**Crystals that contain zinc and their calculated elastic constant C12, elastic constant C11 and transverse speed of sound**

For each of 9 crystals that contain zinc, the workflow calculated the elastic constant C12, elastic constant C11 and transverse speed of sound with HISS, using the unnamed code. The results are collected in the following table.

<table>
<tr><th>crystal</th><th>structure</th><th>C12 (GPa)</th><th>C11 (GPa)</th><th>transverse speed of sound (km/s)</th></tr>
<tr><td>Zn2Si</td><td>antifluorite</td><td>62.9</td><td>118.9</td><td>2.75</td></tr>
<tr><td>ZnS</td><td>wurtzite</td><td>60.8</td><td>134.0</td><td>3.01</td></tr>
<tr><td>Zn2SiSnO6</td><td>R3</td><td>195.7</td><td>467.4</td><td>4.33</td></tr>
<tr><td>Zn2AlAgTe4</td><td>I-42m</td><td>39.5</td><td>70.2</td><td>2.04</td></tr>
<tr><td>HfZn2SiO6</td><td>R3</td><td>191.7</td><td>462.6</td><td>4.04</td></tr>
<tr><td>Zn2AlAuTe4</td><td>I-42m</td><td>43.5</td><td>76.8</td><td>2.02</td></tr>
<tr><td>ZnCd3Te4</td><td>P3m1</td><td>33.9</td><td>67.2</td><td>1.74</td></tr>
<tr><td>Zn2SeO</td><td>P-4m2</td><td>70.5</td><td>172.4</td><td>2.56</td></tr>
<tr><td>NaZn2AlTe4</td><td>I-42m</td><td>32.6</td><td>56.4</td><td>1.79</td></tr>
</table>

Of the crystals in the table, Zn2SiSnO6 has the highest transverse speed of sound, at 4.33 km/s, and ZnCd3Te4 the lowest transverse speed of sound, at 1.74 km/s. As a broad tendency, the crystals with a higher elastic constant C11 are also the ones with a higher transverse speed of sound, though not in every case. A counterexample appears with Zn2AlAuTe4 and Zn2AlAgTe4: with 76.8 GPa against 70.2 GPa, Zn2AlAuTe4 has the higher elastic constant C11, and still its transverse speed of sound is lower, at 2.02 km/s compared with 2.04 km/s. If the crystals that contain silicon are taken separately, their 3 values of transverse speed of sound average 3.71 km/s, whereas the others average 2.19 km/s.